## C-axis lattice thermal conductivity at 300 K and elastic constant C12 for a set of crystals of space group R-3m

The c-axis lattice thermal conductivity at 300 K and elastic constant C12 given below were computed for 10 crystals of space group R-3m at the PET-OMat-S level, with UPET used for all runs.

<table>
<tr><th>crystal</th><th>c-axis lattice thermal conductivity at 300 K (W/(m K))</th><th>C12 (GPa)</th></tr>
<tr><td>Ba2PBr</td><td>0.8</td><td>14.9</td></tr>
<tr><td>Y2ScAlN4</td><td>4.0</td><td>121.3</td></tr>
<tr><td>MgSnN2</td><td>10.1</td><td>83.1</td></tr>
<tr><td>MgGeN2</td><td>13.7</td><td>110.5</td></tr>
<tr><td>ScAl2GaN4</td><td>4.8</td><td>121.7</td></tr>
<tr><td>Ca2PCl</td><td>1.3</td><td>22.6</td></tr>
<tr><td>Li4NCl</td><td>1.8</td><td>24.3</td></tr>
<tr><td>SrCN2</td><td>7.3</td><td>372.6</td></tr>
<tr><td>Ba2PI</td><td>0.8</td><td>12.3</td></tr>
<tr><td>Ca2PBr</td><td>1.3</td><td>20.9</td></tr>
</table>

On the whole, c-axis lattice thermal conductivity at 300 K increases along with elastic constant C12: where the elastic constant C12 is higher, the c-axis lattice thermal conductivity at 300 K is usually higher too. An exception is found for Y2ScAlN4 and MgSnN2: Y2ScAlN4 has the higher elastic constant C12 of the two (121.3 GPa against 83.1 GPa), yet its c-axis lattice thermal conductivity at 300 K is lower (4.0 W/(m K) against 10.1 W/(m K)).